This table contains 14 crystals of space group I4_1/a with their maximum zone-centre phonon frequency without LO shift, band gap and mean nearest-neighbour distance, calculated with r2SCAN in the unnamed plane-wave code.

\begin{tabular}{lrrr}
\hline
crystal & max. phonon at Γ, no LO shift (cm⁻¹) & band gap (eV) & mean nearest-neighbour distance (Å) \\
\hline
TiGeO4 & 810.7 & 3.077 & 1.806 \\
ZnMoO4 & 870.8 & 2.090 & 1.827 \\
MgMoO4 & 874.6 & 2.763 & 1.851 \\
ThGeO4 & 773.7 & 4.880 & 1.873 \\
CaWO4 & 925.3 & 4.603 & 1.897 \\
MoPbO4 & 884.2 & 3.009 & 1.916 \\
SrWO4 & 933.1 & 4.966 & 1.918 \\
BaMoO4 & 907.6 & 4.507 & 1.935 \\
NbO2 & 776.6 & 0.708 & 1.954 \\
LaNbO4 & 807.3 & 4.675 & 1.974 \\
HfGeS4 & 407.1 & 0.350 & 2.310 \\
BaWS4 & 487.1 & 1.772 & 2.369 \\
HfGeSe4 & 252.9 & 0.000 & 2.479 \\
LaNbSe4 & 303.2 & 1.067 & 2.529 \\
\hline
\end{tabular}

Maximum zone-centre phonon frequency without LO shift and band gap tend to rise together across the table. MgMoO4 and ThGeO4 do not follow this tendency. The maximum zone-centre phonon frequency without LO shift of MgMoO4 is higher (874.6 cm⁻¹ vs. 773.7 cm⁻¹), yet its band gap is smaller than that of ThGeO4 (2.763 eV vs. 4.880 eV). A further exception is MoPbO4, which has the higher maximum zone-centre phonon frequency without LO shift (884.2 cm⁻¹ against 807.3 cm⁻¹ for LaNbO4), yet its band gap is smaller than that of LaNbO4 (3.009 eV against 4.675 eV). The 10 crystals that contain oxygen have a mean band gap of 3.528 eV. For the others, the mean is 0.797 eV. Band gap: maximum 4.966 eV for SrWO4, minimum 0.000 eV for HfGeSe4. Similar maximum zone-centre phonon frequency without LO shift does not imply similar band gap: ThGeO4 has 773.7 cm⁻¹ and 4.880 eV, NbO2 has 776.6 cm⁻¹ and 0.708 eV.